Overview of the maximum atomic spin moment and maximum gap near the Fermi level of tantalum-doped crystals

Using VASP 6.6.1 with r2SCAN, I obtained the maximum atomic spin moment and maximum gap near the Fermi level of 6 tantalum-doped crystals, listed in the table below. All calculations used structures that had previously been relaxed with PBEsol.

| crystal | crystal structure | defect | max. spin moment of an atom (μB) | max. gap near the Fermi level (eV) |
|---|---|---|---|---|
| HfTi3O8 | P2/m | Ta-doped, cell of 24 atoms | 0.213 | 2.542 |
| NaLiCrO4 | Cmcm | Ta-doped, cell of 28 atoms | 0.259 | 2.576 |
| TiWO5 | Cc | Ta-doped, cell of 28 atoms | 0.264 | 2.193 |
| Hf3TiO8 | I-42m | Ta-doped, cell of 24 atoms | 0.442 | 3.485 |
| ZrHfO4 | P-4m2 | Ta-doped, cell of 24 atoms | 0.672 | 4.040 |
| HfO2 | P4_2/nmc | Ta-doped, −2% biaxial strain in the (001) plane, cell of 24 atoms | 0.728 | 3.970 |

In general, the maximum gap near the Fermi level is larger where the maximum atomic spin moment is larger, though not in every case. The tendency does not hold for Ta-doped TiWO5 and Ta-doped HfTi3O8. The maximum atomic spin moment of Ta-doped TiWO5 is larger (0.264 μB, against 0.213 μB for Ta-doped HfTi3O8). Its maximum gap near the Fermi level is smaller (2.193 eV, against 2.542 eV).